## Worked example: minimum optical phonon frequency, volume per atom and transverse speed of sound of crystals that contain aluminium

We start with a table of 15 crystals that contain aluminium. Its columns show the minimum optical phonon frequency, volume per atom and transverse speed of sound, each calculated with VASP at the PBEsol level.

| crystal | min. optical phonon at Γ (cm⁻¹) | volume per atom (Å³) | transverse speed of sound (km/s) |
|---|---|---|---|
| GaAl3As4 (P-4m2) | 72.59 | 22.88 | 3.1 |
| Al3Cd (P-6m2) | 57.76 | 17.62 | 2.3 |
| AlIn3SbAs3 (P3m1) | 29.09 | 28.38 | 2.2 |
| Sc2AlN3 (Imm2) | 174.08 | 12.93 | 4.0 |
| Al3Ga3AsP5 (P3m1) | 44.04 | 20.68 | 3.7 |
| Al3AsPN (Imm2) | 95.87 | 17.05 | 3.9 |
| Al2Se2S (Imm2) | 84.84 | 23.65 | 2.4 |
| Al4SiO8 (C2/m) | 174.48 | 9.59 | 5.6 |
| Sc2AlGa3N6 (P2/m) | 115.21 | 9.90 | 4.8 |
| Al2Ga2Sb3P (Pm) | 38.14 | 26.62 | 2.6 |
| AlAuTe2 (I-42d) | 23.49 | 29.49 | 1.7 |
| Ti4AlSiN2 (P-6m2) | 113.99 | 12.46 | 5.1 |
| Sc2AlN3 (Cmc2_1) | 214.59 | 12.12 | 4.4 |
| AlInTe2 (Pnma) | 19.91 | 30.35 | 1.5 |
| TaAl5 (P6_322) | 104.87 | 15.99 | 3.5 |

The highest transverse speed of sound in this table is that of Al4SiO8, 5.6 km/s, while the lowest is that of AlInTe2, 1.5 km/s. There is a tendency here: the larger the volume per atom, the lower the transverse speed of sound. It does not hold for every pair. Not every pair follows this. The transverse speed of sound of GaAl3As4 (3.1 km/s) is higher than that of Al3Cd (2.3 km/s), even though GaAl3As4 has a larger volume per atom, 22.88 Å³ against 17.62 Å³. Splitting the table in two is useful here: the 5 crystals that contain nitrogen average 4.4 km/s in transverse speed of sound, and the others average 2.9 km/s.